Below are Poisson's ratio and transverse speed of sound for 15 crystals of space group Pm-3m that contain selenium, as obtained from calculations with PET-OMAD-S in UPET. The mean atomic mass follows directly from the composition and is not a calculation result.

```
crystal   Poisson's ratio  mean atomic mass (u)  transverse speed of sound (km/s)
Pb4Te3Se           0.3015                   161                               1.6
SnPb3Se4           0.3028                   132                               1.7
GePb3Se4           0.3006                   126                               1.7
La4Se3S            0.3900                   103                               1.7
Ba4Se3S            0.2729                   102                               2.1
Ge3PbSe4           0.3013                    93                               2.1
Sr4Se3S            0.2505                    77                               2.5
Sr3MgSe4           0.2480                    75                               2.5
Y4SeS3             0.3306                    66                               2.6
Sr4SeS3            0.2375                    66                               2.8
Sc4Se3S            0.2924                    56                               3.0
Ca4Se3S            0.2299                    54                               3.1
Mg4Se3S            0.2301                    46                               3.4
Mg4SeO3            0.2191                    28                               4.5
Li8Se3S            0.1991                    27                               3.1
```

Mean atomic mass and transverse speed of sound tend to move in opposite directions here. Crystals with a higher mean atomic mass mostly show a lower transverse speed of sound. Mg4Se3S and Li8Se3S do not follow this tendency. Mg4Se3S has the higher mean atomic mass (46 u against 27 u), but its transverse speed of sound is higher (3.4 km/s against 3.1 km/s). Averaged over the 3 entries that contain magnesium, the transverse speed of sound is 3.5 km/s, compared with 2.3 km/s for the rest.